Results for crystals that contain hafnium: densities of states near the Fermi level

Calculations with PBE in GPAW yield the densities of states near the Fermi level of the 14 crystals that contain hafnium in the table. All structures used here had previously been relaxed with LDA. Only the mean atomic mass is taken directly from the formula.

```
crystal     structure  mean atomic mass (u)  DOS within 0.2 eV of the Fermi level (states/eV per atom)
HfTa2Fe        P4/mmm                149.06                                                       0.82
LaHfPt2          Amm2                176.89                                                       0.62
Mg3Hf3Tl2        Amm2                127.14                                                       0.60
SrHfPt2          Amm2                164.07                                                       0.51
HfP         NiAs type                104.73                                                       0.49
HfMoAsC          P3m1                 90.34                                                       0.47
HfMoPC           P3m1                 79.36                                                       0.44
HfTiTa2Si4       Pmm2                 87.57                                                       0.41
Zr2HfTiSi4       Pmm2                 65.14                                                       0.41
HfTaPb2O6      P4/mmm                 86.98                                                       0.36
HfMoCN           P3m1                 75.11                                                       0.35
HfTaNbC3         P3m1                 81.40                                                       0.27
Sr2HfNbO6      P4/mmm                 54.26                                                       0.25
Hf2Be2AlSb      P-6m2                 87.29                                                       0.16
```

At the extremes of density of states near the Fermi level stand HfTa2Fe with 0.82 states/eV per atom and Hf2Be2AlSb with 0.16 states/eV per atom. Crystals with a higher density of states near the Fermi level tend to have a higher mean atomic mass as well. A counterexample is Zr2HfTiSi4, whose density of states near the Fermi level of 0.41 states/eV per atom is higher than the 0.16 states/eV per atom of Hf2Be2AlSb, while its mean atomic mass, 65.14 u, is lower than the 87.29 u found for Hf2Be2AlSb.